## Crystals of space group P6_3/mmc: minimum direct gap, minimum optical phonon frequency and maximum zone-centre phonon frequency without LO shift

Calculated values of minimum direct gap, minimum optical phonon frequency and maximum zone-centre phonon frequency without LO shift for 6 crystals of space group P6_3/mmc follow. Method: optB88-vdW. Program: CP2K.

```
crystal  minimum direct gap (eV)  min. optical phonon at Γ (cm⁻¹)  max. phonon at Γ, no LO shift (cm⁻¹)
LiH                          3.6                           346.99                               1005.07
Li3Sb                        1.9                            54.55                                419.70
AlAuO2                       1.9                            54.38                                761.59
MoS2                         1.6                            31.55                                452.33
LiTaSe2                      1.4                            40.22                                411.96
K3Sb                         0.4                            37.44                                134.09
```

Of all entries, LiH shows the largest minimum direct gap (3.6 eV) and K3Sb the smallest minimum direct gap (0.4 eV). Where the minimum direct gap is larger, the maximum zone-centre phonon frequency without LO shift is usually higher too. Li3Sb has a larger minimum direct gap than MoS2 (1.9 eV against 1.6 eV). Its maximum zone-centre phonon frequency without LO shift is nevertheless lower: 419.70 cm⁻¹ against 452.33 cm⁻¹. Of the listed crystals, 3 contain lithium. Their mean minimum direct gap is 2.3 eV, against 1.3 eV for the remainder.